## Calculated band gaps of crystals that contain selenium

In this example, 7 crystals that contain selenium are compared. Their band gaps were calculated with PBE+D3, using VASP. The crystal structures used here had been relaxed beforehand with a different method, LDA. Unlike the other values, the mean atomic mass is not a calculated result. It is taken from the formula.

```
crystal         structure  mean atomic mass (u)  band gap (eV)
Mg8SeS7              P3m1                  31.1           2.95
Zn8SeS7              P3m1                  51.7           1.87
K2Se         antifluorite                  52.4           2.37
Zn3BeCd4Se8            Pm                  80.4           1.06
MgHgSe2              P3m1                  95.7           0.40
CdHgSeS               R3m                 106.0           0.00
Hg8SeS7              P3m1                 119.3           0.00
```

A larger band gap mostly goes with a lower mean atomic mass in this table, but not in every case. The trend does not hold everywhere. Compared with Zn8SeS7, K2Se has a larger band gap (2.37 eV against 1.87 eV), but its mean atomic mass is higher (52.4 u against 51.7 u). When the mean band gap is taken separately, 0.13 eV is obtained for the 3 crystals that contain mercury and 2.06 eV for the others.